Mean nearest-neighbour distance and minimum direct gap in a set of crystals of space group P3m1

The following table gives calculated values for the mean nearest-neighbour distance and minimum direct gap of 14 crystals of space group P3m1. All values come from LDA calculations performed in Quantum ESPRESSO.

```
crystal    mean nearest-neighbour distance (Å)  minimum direct gap (eV)
La5YO9                                  2.3617                    3.718
ZnCdSe2                                 2.4596                    0.587
MgBeSe2                                 2.2891                    2.622
CdPbTe2                                 2.8470                    1.257
YScAlN3                                 2.1919                    1.331
ScInO3                                  2.0916                    2.441
Al3BN4                                  1.7495                    4.610
Sn2Se3S                                 2.6601                    0.795
ScAlInN3                                2.1519                    2.152
CdPbTeSe                                2.7617                    0.992
ScGa2N3                                 1.9524                    2.296
AlGa2P3                                 2.3378                    1.887
Mo2TeSe2S                               2.5014                    0.865
MgCdS2                                  2.4436                    1.837
```

Of all the entries, CdPbTe2 shows the largest mean nearest-neighbour distance (2.8470 Å) and Al3BN4 the smallest (1.7495 Å). As a rule, those crystals whose minimum direct gap is larger have a mean nearest-neighbour distance that is smaller. An exception is La5YO9 compared with ScAlInN3. Its minimum direct gap is larger: 3.718 eV versus 2.152 eV. Its mean nearest-neighbour distance is larger: 2.3617 Å versus 2.1519 Å. Similarly, whereas CdPbTe2 has a larger minimum direct gap than ZnCdSe2 (1.257 eV and 0.587 eV respectively), the mean nearest-neighbour distance of CdPbTe2 is larger than that of ZnCdSe2, with values of 2.8470 Å and 2.4596 Å.